# Calculated values of density, Poisson's ratio, Young's modulus and Debye temperature for crystals of space group C2/m that contain iron

The following table gives calculated values of the density, Poisson's ratio, Young's modulus and Debye temperature for 14 crystals of space group C2/m that contain iron. All calculations were carried out with PET-OMat-S in UPET 0.3.1.

```
crystal	density (g/cm³)	Poisson's ratio	Young's modulus (GPa)	elastic Debye temperature (K)
FeMoB8	4.978	0.19	475.86	1041.8
Mn2Fe2Co	8.286	0.31	203.78	455.6
MnFe6	8.184	0.27	207.49	466.3
CrFeB8	4.389	0.18	507.12	1178.6
MnFeCo2	8.242	0.27	205.73	459.5
MnFeCo2Ni4	8.656	0.29	226.33	473.3
Al5Fe2Ni3	5.910	0.29	211.92	543.3
FeCo2Pd2	9.839	0.34	152.94	341.6
Mn2FeCo5	8.325	0.30	192.70	439.7
TaFePb2O6	9.523	0.23	126.44	325.3
Fe2Ni2Mo	8.963	0.34	179.70	398.7
Fe2Co4Ni	8.677	0.34	161.29	394.6
FeCo2S4	5.240	0.22	138.47	453.4
MnFe3	8.396	0.16	148.52	406.7
```

The density ranged from 4.389 g/cm³ for CrFeB8 to 9.839 g/cm³ for FeCo2Pd2. In most cases, a crystal with a higher Debye temperature than another had a lower density.

An exception was found in MnFeCo2Ni4 and FeCo2S4. Although the Debye temperature was higher for MnFeCo2Ni4 (473.3 K) than for FeCo2S4 (453.4 K), the density of MnFeCo2Ni4 was higher: 8.656 g/cm³ against 5.240 g/cm³. The crystals Mn2Fe2Co and FeCo2S4 had nearly the same Debye temperature, 455.6 K and 453.4 K, but clearly different values of the density: 8.286 g/cm³ and 5.240 g/cm³.